Below are 11 point defects in crystals that contain aluminium. Their change in volume per atom and distance to the site's neighbours come from PBEsol calculations run in the unnamed code.

\begin{tabular}{lrrrr}
\hline
crystal & crystal structure & defect & change in volume (\%) & mean distance to neighbours (Å) \\
\hline
AlGa2In3N6 & P3m1 & Fe-doped, cell of 36 atoms & 0.06 & 1.9914 \\
AlRh & CsCl type & Pt-doped, cell of 32 atoms & 0.54 & 2.6102 \\
AlCu & C2/m & Ge-doped, cell of 30 atoms & 0.37 & 2.7284 \\
Al4SbP3 & R3m & Zn-doped, cell of 32 atoms & -0.67 & 2.3719 \\
AlIn2BN4 & I-4 & Cd-doped, cell of 40 atoms & 0.01 & 2.2475 \\
Al4CuPt3 & R3 & 12.5\% Sn & 3.77 & 2.7040 \\
Al2Ru & Fddd & 6.25\% Si & -0.44 & 2.6078 \\
Al4CoNiPt2 & Amm2 & Rh-doped, +1.5\% biaxial strain in the (001) plane, cell of 32 atoms & 0.50 & 2.7574 \\
Al4NiRu3 & Im-3m & Pt-doped, cell of 32 atoms & 0.89 & 2.6075 \\
Al3In2Sb5 & R3m & 7.14\% Si & -0.33 & 2.6167 \\
Al & I4/mmm & 6.25\% Ir & -3.48 & 2.7750 \\
\hline
\end{tabular}

There is no clear connection here between the change in volume per atom and the distance to the site's neighbours. The largest change in volume per atom in the set belongs to Al4CuPt3 with 12.5% Sn at 3.77 %, the smallest to Al with 6.25% Ir at −3.48 %.